Crystals of four elements: band gap and formation energy

I ran r2SCAN+rVV10 calculations in the unnamed plane-wave code for 10 crystals of four elements, and the table gives the resulting band gap and formation energy.

```
crystal             band gap (eV)  formation energy (eV/atom)
LaGaBi2O6 (R3)                2.9                       -2.04
NaY2CuS4 (Cmcm)               1.1                       -1.95
ZnCdSn2O4 (P4mm)              1.2                       -1.26
ScNb2VB4 (P1)                 0.0                       -0.74
WMo3Te5S3 (Cm)                0.6                       -0.52
ZrTaNbRu3 (P4mm)              0.0                       -0.42
AlGa4In3Sb8 (Pm)              0.2                       -0.19
AlCu2AgTe4 (I-42m)            0.0                       -0.19
In2NiCu7Ag2 (Pmm2)            0.0                        0.08
Si4Ge4Sn3C3 (R3m)             0.0                        0.41
```

Crystals with a higher formation energy tend to have a smaller band gap, although the trend is not strict. An exception is AlGa4In3Sb8: its formation energy (-0.19 eV/atom) is higher than that of ScNb2VB4 (-0.74 eV/atom), yet its band gap (0.2 eV) is larger than that of ScNb2VB4 (0.0 eV).